**Point defects in crystals that contain gallium: computed distance to the site's neighbours and change in volume per atom**

The table lists distance to the site's neighbours and change in volume per atom for 13 point defects in crystals that contain gallium, calculated at the PET-OMat-S level with UPET 0.3.1.

```
crystal      crystal structure                      defect  mean distance to neighbours (Å)  change in volume (%)
Ga3AlN4                     Pm                    16.7% Sn                            2.113                  6.05
Ga6Sb5As                  Pmm2  In-doped, cell of 24 atoms                            2.817                  1.73
GaIn5SbP5                 P3m1  Sn-doped, cell of 48 atoms                            2.638                  1.23
Ga2SbAs                    R3m  Se-doped, cell of 28 atoms                            2.666                  1.17
ScAl2GaN4                 P3m1  Zn-doped, cell of 32 atoms                            2.068                  1.02
GaInCu2O4                P-6m2   F-doped, cell of 48 atoms                            1.911                  0.84
Al3Ga2InN6                  P1  Fe-doped, cell of 36 atoms                            2.013                  0.74
Ga3AlAs4                  Pmm2  Ge-doped, cell of 32 atoms                            2.502                  0.56
YGa5Co                  P4/mmm  Ca-doped, cell of 28 atoms                            2.993                  0.26
AlGa2InAs4               P-4m2  Cd-doped, cell of 32 atoms                            2.629                 -0.26
ScGa2InO6                P-3m1  Al-doped, cell of 30 atoms                            1.885                 -1.11
Al2Ga2SbAs3              P-4m2  Si-doped, cell of 32 atoms                            2.441                 -1.74
ZnGaAu                   P-62m  Cu-doped, cell of 27 atoms                            2.614                 -1.77
```

In this set, changes in volume per atom and distances to the site's neighbours vary without any clear connection. The change in volume per atom of Ga3AlN4 with 16.7% Sn, 6.05 %, is the largest change in volume per atom listed, while that of Cu-doped ZnGaAu, -1.77 %, is the smallest change in volume per atom. Averaged over the 3 crystals that contain nitrogen, the change in volume per atom is 2.60 %, compared with 0.09 % for the rest.